Point defects in crystals that contain barium, outward shift of the neighbours and maximum shift of a host atom

This table holds calculated outward shift of the neighbours and maximum shift of a host atom for 9 point defects in crystals that contain barium. The method was PET-OMat-S+D3(BJ), and the program was UPET.

```json
[
  {"crystal": "BaZnAsF", "crystal structure": "P4/nmm", "defect": "As vacancy, cell of 31 atoms", "mean outward shift of neighbours (Å)": -0.191, "max. shift of a host atom (Å)": 0.192},
  {"crystal": "Ba2CoO4", "crystal structure": "Pnma", "defect": "O vacancy (3-fold site), cell of 27 atoms", "mean outward shift of neighbours (Å)": 0.213, "max. shift of a host atom (Å)": 1.151},
  {"crystal": "BaZrO3", "crystal structure": "cubic perovskite", "defect": "Ba vacancy, cell of 39 atoms", "mean outward shift of neighbours (Å)": 0.107, "max. shift of a host atom (Å)": 0.107},
  {"crystal": "BaTiO3", "crystal structure": "P4mm", "defect": "Ba vacancy, cell of 29 atoms", "mean outward shift of neighbours (Å)": 0.036, "max. shift of a host atom (Å)": 0.085},
  {"crystal": "Ba3SrO4", "crystal structure": "Pm-3m", "defect": "Sr vacancy, cell of 31 atoms", "mean outward shift of neighbours (Å)": 0.305, "max. shift of a host atom (Å)": 0.305},
  {"crystal": "Ba3TiFe2O9", "crystal structure": "P-3m1", "defect": "Fe vacancy (site 3 of 3), cell of 29 atoms", "mean outward shift of neighbours (Å)": 0.190, "max. shift of a host atom (Å)": 0.191},
  {"crystal": "BaCl2", "crystal structure": "fluorite", "defect": "Ba vacancy, cell of 23 atoms", "mean outward shift of neighbours (Å)": 0.048, "max. shift of a host atom (Å)": 0.048},
  {"crystal": "Ba2LaTaO6", "crystal structure": "Pmm2", "defect": "O vacancy (site 1 of 5), cell of 29 atoms", "mean outward shift of neighbours (Å)": 0.227, "max. shift of a host atom (Å)": 0.433},
  {"crystal": "Ba2ZrTiO6", "crystal structure": "Fm-3m", "defect": "Zr vacancy, cell of 39 atoms", "mean outward shift of neighbours (Å)": 0.104, "max. shift of a host atom (Å)": 0.132}
]
```

Maximum shift of a host atom ranges from 0.048 Å for the Ba vacancy in BaCl2 to 1.151 Å for the O vacancy in Ba2CoO4. Outward shift of the neighbours and maximum shift of a host atom tend to rise together in this table.

The tendency fails for the Ba vacancy in BaZrO3 and the As vacancy in BaZnAsF: outward shift of the neighbours 0.107 Å against -0.191 Å, maximum shift of a host atom 0.107 Å against 0.192 Å. The crystal with the larger outward shift of the neighbours, the Ba vacancy in BaZrO3, has the smaller maximum shift of a host atom. Maximum shift of a host atom values of 0.305 Å for the Sr vacancy in Ba3SrO4 and 1.151 Å for the O vacancy in Ba2CoO4 give another exception: the maximum shift of a host atom of the Sr vacancy in Ba3SrO4 is smaller, although its outward shift of the neighbours is larger (0.305 Å against 0.213 Å).